Listed: mean nearest-neighbour distance and formation energy of 15 crystals of space group P-6m2 that contain arsenic, computed with PBEsol in GPAW. Mean atomic masses are taken from the formulas, not from the calculations.

| crystal | mean nearest-neighbour distance (Å) | mean atomic mass (u) | formation energy (eV/atom) |
|---|---|---|---|
| Y4As2S3 | 2.7146 | 67 | -1.67 |
| Y4As2Te3 | 2.9625 | 99 | -0.97 |
| BaLiAs | 2.8811 | 73 | -0.94 |
| SrLiAs | 2.7880 | 56 | -0.94 |
| Y2GaAs3 | 2.8091 | 79 | -0.86 |
| RbSn2AsBr2 | 3.1097 | 93 | -0.77 |
| Ca2Y2As2C | 2.6581 | 60 | -0.63 |
| Ca3TiAs2C | 2.5982 | 47 | -0.38 |
| K2ZnHgAs2 | 2.8707 | 82 | -0.37 |
| Mn2AsP | 2.3676 | 54 | -0.35 |
| Mg4AuAs3 | 2.6987 | 65 | -0.27 |
| Na2Be2SbAs | 2.5889 | 43 | -0.24 |
| Fe2AsBr | 2.4139 | 67 | 0.09 |
| Zn4CuAs3 | 2.5870 | 69 | 0.12 |
| Cu4As2Se | 2.3308 | 69 | 0.26 |

A tendency is seen: as the mean nearest-neighbour distance rises, the formation energy mostly falls. The trend is not followed by RbSn2AsBr2 and Y4As2S3. The mean nearest-neighbour distance of RbSn2AsBr2 is larger (3.1097 Å, against 2.7146 Å for Y4As2S3), while the formation energy of RbSn2AsBr2, at -0.77 eV/atom, is higher than the -1.67 eV/atom of Y4As2S3. Y4As2S3 and Mg4AuAs3 have nearly the same mean nearest-neighbour distance (2.7146 Å and 2.6987 Å), but their formation energy differs clearly: -1.67 eV/atom against -0.27 eV/atom.

These calculations do not establish that every crystal listed can be made. Some of them exist only on paper.